Calculated basal-plane product of resistivity and mean free path, c-axis Drude plasma energy and mean nearest-neighbour distance of crystals of the CsCl type

Calculated with PBE in VASP, the basal-plane product of resistivity and mean free path, c-axis Drude plasma energy and mean nearest-neighbour distance of 6 crystals of the CsCl type are set out below. The mean atomic mass is not a calculated result but follows from the formula.

```
crystal,basal-plane product of resistivity and mean free path (×10⁻¹⁶ Ω m²),mean atomic mass (u),c-axis Drude plasma energy (eV),mean nearest-neighbour distance (Å)
CaAg,9.40,73.97,6.3,3.22
AuMo,5.13,146.46,6.4,2.80
AlNi,7.30,42.84,7.1,2.51
LiAg,10.09,57.41,7.3,2.75
AlRu,5.75,64.03,7.6,2.60
MgAg,9.20,66.09,8.4,2.89
```

- The mean nearest-neighbour distance ranges from 2.51 Å for AlNi to 3.22 Å for CaAg.
- Crystals with a larger mean nearest-neighbour distance tend to have a higher mean atomic mass as well.
- Compare CaAg with AuMo: the mean nearest-neighbour distance is 3.22 Å for CaAg and 2.80 Å for AuMo, so larger for CaAg, whereas the mean atomic mass of CaAg, 73.97 u, is lower than that of AuMo, 146.46 u.